### Density, volume per atom, elastic constant C33 and elastic constant C11 of crystals of space group P-6m2 that contain titanium: calculated values

Please find below the density, volume per atom, elastic constant C33 and elastic constant C11 of 19 crystals of space group P-6m2 that contain titanium, which I calculated with PET-MAD-S 1.6 in UPET.

```
crystal      density (g/cm³)  volume per atom (Å³)  C33 (GPa)  C11 (GPa)
BaLu2Ti                  7.7                  29.0         79         44
KTiPBr2                  3.3                  28.3         78         60
La2TiS2N2                5.2                  19.1        308        159
Ti12GaIn2Sn              5.9                  17.5        218        181
TiAl2Ag                  5.3                  16.3        194        145
TiTaAl6                  5.2                  15.6        177        187
ZrTi7S8                  4.6                  15.3        258        194
MgTi4InC2                4.9                  15.1        204        237
Ti4InSnC2                6.2                  15.0        231        245
Ti4AlSbC2                5.3                  14.4        285        261
Ti4InGeC2                5.9                  14.2        215        252
TiNbAlC                  5.3                  14.1        261        313
Sc2TiAgN4                4.8                  13.0        253        215
La2TiMoN4                7.7                  12.9        439        309
TiRuWC                  11.3                  12.6        471        427
HfTiN2                  10.0                  10.5        574        511
TiNb2MoN4                7.7                  10.4        635        489
TiW2CN2                 12.5                  10.1        658        499
TiTaN2                  10.6                  10.0        595        562
```

There is a general tendency for the elastic constant C33 to be higher where the elastic constant C11 is higher. This does not hold for Ti4InGeC2 and La2TiS2N2. The elastic constant C11 of Ti4InGeC2 is higher, at 252 GPa against 159 GPa, but its elastic constant C33 is lower, at 215 GPa against 308 GPa. The mean elastic constant C33 is 495 GPa for the 7 crystals that contain nitrogen, against 223 GPa for the rest. Of the crystals in the table, TiW2CN2 has the highest elastic constant C33, at 658 GPa, and KTiPBr2 has the lowest elastic constant C33, at 78 GPa.